### Exercise: density of states near the Fermi level and surface energy for a set of films that contain titanium

Consider the following 9 films that contain titanium. Their density of states near the Fermi level and surface energy were calculated using Quantum ESPRESSO at the PBE level, and the results are given in the table.

| crystal | crystal structure | film | DOS within 0.2 eV of the Fermi level (states/eV per atom) | surface energy (J/m²) |
|---|---|---|---|---|
| Ti2Nb5(110) | C2/m | 13.5 Å | 1.542 | 2.16 |
| TiH2(111) | fluorite | 17.9 Å | 0.675 | 1.30 |
| TiPtGe2(010) | Pmc2_1 | 19.4 Å | 0.699 | 1.26 |
| HfTi2N3(110) | I4/mmm | 4.4 Å | 0.513 | 1.36 |
| TiNbSi2(100) | Immm | 3.6 Å | 1.155 | 1.95 |
| Ti2CN(110) | P4/mmm | 8.6 Å | 0.270 | 1.37 |
| ZrTi4N5(001) | I4/m | 6.5 Å | 0.462 | 1.21 |
| TiAl2CoNi2(11-20) | P3m1 | 4.1 Å | 0.888 | 1.78 |
| TiGe2(001) | Fddd | 6.6 Å | 1.048 | 1.53 |

The surface energy and the density of states near the Fermi level broadly rise together: the crystals with a higher surface energy are, for the most part, those with a higher density of states near the Fermi level. Compare Ti2CN(110) with TiPtGe2(010). The surface energy of Ti2CN(110) is higher (1.37 J/m² against 1.26 J/m²), while its density of states near the Fermi level is lower (0.270 states/eV per atom against 0.699 states/eV per atom). The 3 crystals that contain nitrogen have a mean density of states near the Fermi level of 0.415 states/eV per atom, while the others average 1.001 states/eV per atom.